# Calculated estimated Vickers hardness, Poisson's ratio, elastic constant C12 and elastic constant C11 for crystals of three elements

SevenNet-l3i5 calculations in SevenNet 0.13.0 supplied the estimated Vickers hardness, Poisson's ratio, elastic constant C12 and elastic constant C11 of the 8 crystals of three elements in the following table.

| crystal | estimated Vickers hardness (GPa) | Poisson's ratio | C12 (GPa) | C11 (GPa) |
|---|---|---|---|---|
| B5As4P (R3m) | 10 | 0.289 | 89.7 | 221 |
| Al4AsP3 (P-4m2) | 6 | 0.296 | 36.8 | 145 |
| AlBAs2 (R3m) | 5 | 0.302 | 45.0 | 107 |
| In3SbP2 (I-4m2) | 4 | 0.283 | 24.2 | 79 |
| In2AsN (P-4m2) | 3 | 0.374 | 53.6 | 102 |
| In2SbP (R3m) | 3 | 0.309 | 29.9 | 68 |
| In2SbP (P3m1) | 3 | 0.311 | 30.9 | 67 |
| In3SbAs2 (P3m1) | 3 | 0.324 | 31.9 | 68 |

On the whole, the elastic constant C11 is higher where the estimated Vickers hardness is higher. The tendency fails for In3SbP2 relative to In2AsN: the estimated Vickers hardness is higher for In3SbP2 (4 GPa, as against 3 GPa), whereas the elastic constant C11 is lower (79 GPa, as against 102 GPa). Dividing the table by whether the crystals contain indium gives a mean estimated Vickers hardness of 3 GPa for the 5 that do and 7 GPa for those that do not.